On the elastic constant C12 and longitudinal speed of sound of crystals of two elements

Each of the 14 crystals of two elements in the table has been treated with WC in SIESTA, and the elastic constant C12 and longitudinal speed of sound given there are the results of these calculations.

```json
[
  {"crystal": "InSb", "structure": "wurtzite", "C12 (GPa)": 32.29, "longitudinal speed of sound (km/s)": 3.52},
  {"crystal": "GeSn", "structure": "P3m1", "C12 (GPa)": 35.99, "longitudinal speed of sound (km/s)": 3.97},
  {"crystal": "Li2Pt", "structure": "P6/mmm", "C12 (GPa)": 37.74, "longitudinal speed of sound (km/s)": 3.73},
  {"crystal": "InP", "structure": "wurtzite", "C12 (GPa)": 47.58, "longitudinal speed of sound (km/s)": 4.79},
  {"crystal": "InP", "structure": "zinc blende", "C12 (GPa)": 52.49, "longitudinal speed of sound (km/s)": 4.81},
  {"crystal": "TiIn", "structure": "P4/mmm", "C12 (GPa)": 56.83, "longitudinal speed of sound (km/s)": 5.08},
  {"crystal": "In2S3", "structure": "R-3c", "C12 (GPa)": 72.24, "longitudinal speed of sound (km/s)": 4.77},
  {"crystal": "LaCu2", "structure": "P6/mmm", "C12 (GPa)": 87.81, "longitudinal speed of sound (km/s)": 3.99},
  {"crystal": "LiPd", "structure": "WC type", "C12 (GPa)": 96.10, "longitudinal speed of sound (km/s)": 4.51},
  {"crystal": "InN", "structure": "zinc blende", "C12 (GPa)": 109.96, "longitudinal speed of sound (km/s)": 5.31},
  {"crystal": "Ag3Au", "structure": "Cu3Au type", "C12 (GPa)": 120.57, "longitudinal speed of sound (km/s)": 3.74},
  {"crystal": "NbAs", "structure": "I4_1md", "C12 (GPa)": 145.27, "longitudinal speed of sound (km/s)": 5.99},
  {"crystal": "Pd3Ru", "structure": "Cu3Au type", "C12 (GPa)": 198.56, "longitudinal speed of sound (km/s)": 5.50},
  {"crystal": "HfO2", "structure": "P4_2/mnm", "C12 (GPa)": 205.40, "longitudinal speed of sound (km/s)": 6.30}
]
```

A higher elastic constant C12 generally goes along with a higher longitudinal speed of sound in this table. Counter to this trend, the elastic constant C12 of Ag3Au (120.57 GPa) is higher than that of InP (zinc blende) (52.49 GPa), and yet the longitudinal speed of sound of Ag3Au (3.74 km/s) is lower than that of InP (zinc blende) (4.81 km/s). Taken together, the 6 crystals that contain indium reach a mean elastic constant C12 of 61.90 GPa. For the remaining crystals the mean is 115.93 GPa.